# Crystals that contain phosphorus: reflectance at 589 nm and extinction coefficient at 589 nm

For 9 crystals that contain phosphorus, the table gives the reflectance at 589 nm and extinction coefficient at 589 nm as calculated with r2SCAN (shifted to the G0W0@r2SCAN gap) using VASP.

| crystal | reflectance at 589 nm (%) | extinction coefficient at 589 nm |
|---|---|---|
| MgGeP2 (I-42d) | 26.9 | 0.0 |
| MgBeGe2P4 (I-4) | 28.1 | 0.0 |
| Mg3BeGe4P8 (C2) | 27.3 | 0.0 |
| MgBe3Ge4P8 (C2) | 28.4 | 0.0 |
| MgP4 (P2_1/c) | 28.6 | 0.1 |
| Mg2AsP7 (P1) | 29.5 | 0.1 |
| Sc2In2P3F3 (C2) | 28.0 | 0.2 |
| MgAs2P2 (P2_1/c) | 32.4 | 0.2 |
| MgAs3P (Pc) | 34.4 | 0.4 |

MgAs3P has the highest reflectance at 589 nm in the table (34.4 %). The lowest belongs to MgGeP2 (26.9 %). As a rule, the extinction coefficient at 589 nm is higher where the reflectance at 589 nm is higher, with some exceptions.

MgBe3Ge4P8 runs against this: its reflectance at 589 nm is higher than that of Sc2In2P3F3 (28.4 % against 28.0 %), yet its extinction coefficient at 589 nm is lower (0.0 against 0.2). A near match in reflectance at 589 nm (28.1 % for MgBeGe2P4, 28.0 % for Sc2In2P3F3) comes with a clear gap in extinction coefficient at 589 nm (0.0 against 0.2). A mean reflectance at 589 nm of 32.1 % holds for the 3 crystals that contain arsenic, and one of 27.9 % for the others.